## Crystals of four elements: density and minimum direct gap

The table lists density and minimum direct gap for 11 crystals of four elements, calculated with rev-vdW-DF2 in Quantum ESPRESSO.

\begin{tabular}{lrrr}
\hline
crystal & structure & density (g/cm³) & minimum direct gap (eV) \\
\hline
Zr3Hf2Se3S7 & P3m1 & 5.205 & 0.95 \\
GeBi2Sb2Te7 & P3m1 & 6.907 & 0.25 \\
Hf2PtSn2S10 & P3m1 & 5.638 & 1.34 \\
TiPbSeC & R3m & 5.845 & 0.79 \\
W4Te2Se3S3 & P3m1 & 8.832 & 0.86 \\
WMoSe2S2 & Pm & 7.235 & 1.41 \\
AlInTeSe & P3m1 & 4.735 & 0.34 \\
Sn2SbS2I3 & Cmcm & 5.533 & 0.65 \\
Ge8Te2Se3S3 & Pm & 5.104 & 0.38 \\
Ge2Sb4Te5Se3 & Cm & 6.123 & 0.42 \\
H6C6Br3N & P2\_1/m & 2.495 & 3.40 \\
\hline
\end{tabular}

W4Te2Se3S3 has the highest density in the table, 8.832 g/cm³. The lowest density, 2.495 g/cm³, belongs to H6C6Br3N. There is no evident relation between the density and the minimum direct gap among the crystals listed.